Calculated formation energy, mean nearest-neighbour distance and density of crystals that contain mercury

This table contains formation energy, mean nearest-neighbour distance and density of 10 crystals that contain mercury, computed at the PBEsol level with VASP. The mean atomic mass was obtained from the formula, not from the calculations.

| crystal | structure | formation energy (eV/atom) | mean atomic mass (u) | mean nearest-neighbour distance (Å) | density (g/cm³) |
|---|---|---|---|---|---|
| Na6HgSn2 | C2/m | −0.2086 | 64.0 | 3.03 | 3.8 |
| MgHg2Te3 | P3m1 | −0.3626 | 134.7 | 2.81 | 6.5 |
| Cd3Hg3Te3Se2S | Cm | −0.2809 | 126.0 | 2.64 | 6.8 |
| TiCu2HgTe4 | I-42m | −0.1900 | 110.7 | 2.59 | 6.5 |
| Cu2HgSiTe4 | Aem2 | −0.0619 | 108.3 | 2.58 | 6.6 |
| Ni6HgSn | R-3m | 0.0001 | 83.9 | 2.51 | 11.1 |
| CuHg2P | Cmcm | 0.1895 | 123.9 | 2.49 | 10.9 |
| Mg5Hg3SeS7 | P3m1 | −0.9233 | 64.2 | 2.48 | 4.4 |
| Li4HgP2 | R-3m | −0.5311 | 41.5 | 2.47 | 3.7 |
| Mg2ZnHgS4 | I-42m | −0.9486 | 55.4 | 2.38 | 4.1 |

The formation energy ranges from −0.9486 eV/atom for Mg2ZnHgS4 to 0.1895 eV/atom for CuHg2P. Crystals with a higher formation energy mostly have a higher density as well. Not all crystals follow this pattern. For Na6HgSn2, the formation energy is −0.2086 eV/atom and thus higher than the −0.3626 eV/atom of MgHg2Te3, while the density of Na6HgSn2 (3.8 g/cm³) is lower than that of MgHg2Te3 (6.5 g/cm³). Averaged over the 3 crystals that contain magnesium, the formation energy is −0.7448 eV/atom. The remaining crystals average −0.1547 eV/atom.